Listed below are the minimum direct gap, ionisation energy and surface energy of 15 films with (100) faces, each of them calculated at the PBEsol level with VASP 6.6.1.

```
crystal	crystal structure	film	minimum direct gap (eV)	ionisation energy (eV)	surface energy (J/m²)
Mg3Br4F2(100)	I4/mmm	15.4 Å	3.5	7.4	0.15
SiO2(100)	Pna2_1	12.7 Å	2.4	6.9	2.07
Sr2HfTiO6(100)	I4/m	8.4 Å	3.0	6.1	1.22
LaGaO3(100)	Pnma	11.0 Å	2.7	6.0	1.19
BaZrS3(100)	Pnma	10.6 Å	0.9	5.8	0.61
CsPbBr3(100)	I4/mcm	16.2 Å	2.1	5.8	0.13
ZnTl2GeSe4(100)	I-42m	7.9 Å	1.0	5.7	0.19
Al2Ga2P3Cl3(100)	C2	10.2 Å	1.5	5.5	0.49
Al6SbAs2P3(100)	C2	18.0 Å	0.7	5.3	0.86
Ga2In3P5(100)	I-4m2	8.0 Å	1.3	5.2	0.71
Al5AsP4(100)	I-4	4.4 Å	0.4	5.2	1.24
Al4BSb5(100)	Imm2	8.4 Å	0.4	4.9	0.62
NbBiTe4(100)	Pmn2_1	7.6 Å	0.4	4.8	0.31
SrCaO4(100)	I422	4.9 Å	2.4	4.1	1.01
Sc3InN4(100)	I4/mmm	4.5 Å	1.4	4.0	1.12
```

The highest surface energy in the table is found for SiO2(100), namely 2.07 J/m², and the lowest for CsPbBr3(100), namely 0.13 J/m². No clear relation between the minimum direct gap and the surface energy emerges from these results.